## Bismuth-doped crystals: density of states near the Fermi level and change in volume per atom

This entry covers 15 bismuth-doped crystals. Their density of states near the Fermi level and change in volume per atom were calculated with HSE06, using the unnamed plane-wave code.

\begin{tabular}{lrrrr}
\hline
crystal & crystal structure & defect & DOS within 0.4 eV of the Fermi level (states/eV per atom) & change in volume (\%) \\
\hline
HfC & rock salt & Bi-doped, cell of 32 atoms & 0.2 & 1.658 \\
MoP & WC type & Bi-doped, cell of 36 atoms & 0.3 & 3.546 \\
Pt2Ge & P31m & Bi-doped, cell of 54 atoms & 0.1 & 1.561 \\
CdO & rock salt & Bi-doped, cell of 32 atoms & 0.0 & 2.687 \\
Ti5Sn3 & P6\_3/mcm & Bi-doped, cell of 32 atoms & 0.5 & 0.492 \\
Ti2AlN & P6\_3/mmc & Bi-doped, cell of 32 atoms & 0.3 & 4.190 \\
CdSe & rock salt & Bi-doped, cell of 32 atoms & 0.1 & 1.543 \\
RuO2 & Pa-3 & Bi-doped, cell of 24 atoms & 0.3 & 6.053 \\
V & bcc & Bi-doped, cell of 32 atoms & 1.0 & 2.488 \\
BaRuO3 & R-3m & Bi-doped, cell of 30 atoms & 0.3 & 5.588 \\
ZrCo2Si2 & I4/mmm & Bi-doped, cell of 25 atoms & 0.3 & 2.512 \\
Ti & P6/mmm & Bi-doped, cell of 36 atoms & 0.7 & 1.386 \\
PtSi & Pnma & Bi-doped, cell of 32 atoms & 0.3 & 4.739 \\
WN & WC type & Bi-doped, cell of 36 atoms & 0.3 & 5.653 \\
IrSn2 & fluorite & Bi-doped, cell of 24 atoms & 0.4 & 1.097 \\
\hline
\end{tabular}

Bi-doped RuO2 has the largest change in volume per atom in the table, at 6.053 %. Bi-doped Ti5Sn3 has the smallest, at 0.492 %. The change in volume per atom and the density of states near the Fermi level show no clear relation in this table. Bi-doped V and Bi-doped ZrCo2Si2 have nearly the same change in volume per atom, at 2.488 % and 2.512 %. Their density of states near the Fermi level differs clearly, at 1.0 states/eV per atom and 0.3 states/eV per atom. The mean change in volume per atom is 4.776 % for the 3 crystals that contain oxygen. It is 2.572 % for the remaining ones.